PBE calculations in Quantum ESPRESSO give the formation energy, volume per atom and density of the 11 crystals that contain indium listed here. Unlike the other columns, the mean atomic mass comes from the formula alone. Whether each of these crystals can actually be made is not shown by such calculations, and some are known only on paper.

\begin{tabular}{lrrrrr}
\hline
crystal & structure & formation energy (eV/atom) & volume per atom (Å³) & density (g/cm³) & mean atomic mass (u) \\
\hline
InPt3 & Cu3Au type & -0.343 & 16.59 & 17.514 & 175.01 \\
InAuPd2 & P-3m1 & -0.203 & 17.66 & 12.332 & 131.16 \\
Nb3In & Pm-3n & 0.018 & 18.83 & 8.674 & 98.38 \\
Nb6AlIn & Pm-3 & -0.084 & 18.16 & 7.990 & 87.40 \\
LaZn2InAs & P4/nmm & -0.450 & 22.41 & 6.809 & 91.88 \\
Y2ScIn2N5 & Immm & -0.931 & 13.40 & 6.476 & 52.24 \\
AlIn5N6 & P3m1 & -0.086 & 15.08 & 6.285 & 57.09 \\
GaInBiP & P3m1 & 0.030 & 29.60 & 5.954 & 106.12 \\
GaInBiP & Pmm2 & -0.051 & 29.67 & 5.939 & 106.12 \\
AlInCu2O4 & P2/m & -1.523 & 12.12 & 5.700 & 41.61 \\
InB3N4 & P-6m2 & 0.595 & 11.23 & 3.756 & 25.41 \\
\hline
\end{tabular}

The density is highest for InPt3 and lowest for InB3N4, at 17.514 g/cm³ and 3.756 g/cm³. The mean atomic mass mostly rises with the density: a higher density tends to mean a higher mean atomic mass.

One exception is Nb6AlIn. Its density is higher than that of GaInBiP (P3m1), 7.990 g/cm³ against 5.954 g/cm³, but its mean atomic mass is lower, 87.40 u against 106.12 u. The lower density of GaInBiP (P3m1) compared with Nb6AlIn comes from its volume per atom, 29.60 Å³ against 18.16 Å³. This more than offsets its heavier atoms. One more counterexample is given by Y2ScIn2N5 and GaInBiP (Pmm2). The density of Y2ScIn2N5, 6.476 g/cm³, is higher than the 5.939 g/cm³ of GaInBiP (Pmm2), yet the mean atomic mass of Y2ScIn2N5, 52.24 u, is lower than the 106.12 u of GaInBiP (Pmm2). Volume per atom explains the result: 29.67 Å³ for GaInBiP (Pmm2) and 13.40 Å³ for Y2ScIn2N5. Since density is mean atomic mass over this volume, GaInBiP (Pmm2) is less dense despite its heavier atoms. For the 3 crystals that contain nitrogen, the mean density is 5.506 g/cm³. For the rest it is 8.864 g/cm³.